### Drude plasma energy and formation energy of crystals of space group R3m

Below are the Drude plasma energy and formation energy for 8 crystals of space group R3m, calculated with PBEsol as implemented in VASP.

```
crystal   Drude plasma energy (eV)  formation energy (eV/atom)
HfTaCN                        7.04                       -1.26
Al2NiCu2                      5.61                       -0.13
RuWC                          4.23                        0.16
TiNbMoC2                      4.12                       -0.59
HfVMoC2                       3.85                       -0.51
TiCrC                         3.51                       -0.40
TiMoC                         3.44                       -0.46
TiWC                          3.23                       -0.42
```

There is no obvious connection between the formation energy and the Drude plasma energy across these crystals. Along TiCrC 3.51 eV, TiMoC 3.44 eV, TiWC 3.23 eV, where a single element is replaced by the next one down its group, the Drude plasma energy drops steadily. Of all the entries, HfTaCN shows the highest Drude plasma energy (7.04 eV) and TiWC the lowest (3.23 eV).